The data set covers 8 crystals of space group R3m that contain carbon. Their minimum optical phonon frequency and volume per atom are computed values, from PBE calculations run in the unnamed code.

| crystal | min. optical phonon at Γ (cm⁻¹) | volume per atom (Å³) |
|---|---|---|
| Si2Ge5C3 | 50.21 | 15.5 |
| Sc2CO | 134.11 | 15.2 |
| SiC | 162.83 | 10.5 |
| HfTi3CN3 | 122.63 | 10.3 |
| TaVSiC | 137.39 | 13.0 |
| TiTa2NbC4 | 97.63 | 11.0 |
| VBC2 | 202.97 | 9.0 |
| SnC | 64.73 | 16.4 |

The largest volume per atom in the table belongs to SnC (16.4 Å³), and the smallest to VBC2 (9.0 Å³). On the whole, volume per atom and minimum optical phonon frequency move in opposite directions: where the volume per atom is larger, the minimum optical phonon frequency tends to be lower.

Sc2CO and TiTa2NbC4 go against this tendency. The volume per atom of Sc2CO is larger (15.2 Å³ compared with 11.0 Å³), but its minimum optical phonon frequency, at 134.11 cm⁻¹, is higher than the 97.63 cm⁻¹ of TiTa2NbC4. The same holds for TaVSiC compared with HfTi3CN3: although the volume per atom of TaVSiC (13.0 Å³) is larger than that of HfTi3CN3 (10.3 Å³), the minimum optical phonon frequency of TaVSiC is higher, at 137.39 cm⁻¹ against 122.63 cm⁻¹.

Not every crystal in this data set has necessarily been made. The calculations do not settle that question, and some entries are purely theoretical.